Using SevenNet 0.13.0, SevenNet-l3i5+D3(BJ) calculations were carried out for 11 crystals of space group P2/m. The table holds their calculated lattice parameter b, Young's modulus, volume per atom and bulk modulus.

| crystal | b (Å) | Young's modulus (GPa) | volume per atom (Å³) | bulk modulus (GPa) |
|---|---|---|---|---|
| TaSbO5 | 3.846 | 170.7 | 13.923 | 156 |
| Cd4SiSnO8 | 3.082 | 131.9 | 12.060 | 157 |
| PtSnS4 | 3.617 | 61.7 | 19.970 | 43 |
| Sc5AlN6 | 3.123 | 340.7 | 10.770 | 216 |
| Sc5InN6 | 3.194 | 314.2 | 11.472 | 203 |
| SiGeSn2O8 | 3.020 | 286.5 | 10.484 | 216 |
| AlGaCu2O4 | 2.906 | 166.6 | 10.486 | 164 |
| Si2GeSnO8 | 2.868 | 355.7 | 9.283 | 238 |
| Sc5GaN6 | 3.146 | 318.3 | 10.994 | 210 |
| HfPtS4 | 3.571 | 67.9 | 19.378 | 55 |
| Bi4Se3S3 | 4.078 | 39.4 | 26.796 | 30 |

Crystals with a higher bulk modulus mostly had a smaller volume per atom. Sc5GaN6 (bulk modulus 210 GPa, volume per atom 10.994 Å³) and AlGaCu2O4 (bulk modulus 164 GPa, volume per atom 10.486 Å³) did not fit: the crystal with the higher bulk modulus had the larger volume per atom. Down one group of the periodic table, the volume per atom rose steadily: Sc5AlN6 10.770 Å³, Sc5GaN6 10.994 Å³, Sc5InN6 11.472 Å³. For the 3 entries that contain sulfur, the mean volume per atom came to 22.048 Å³. For the others it came to 11.184 Å³.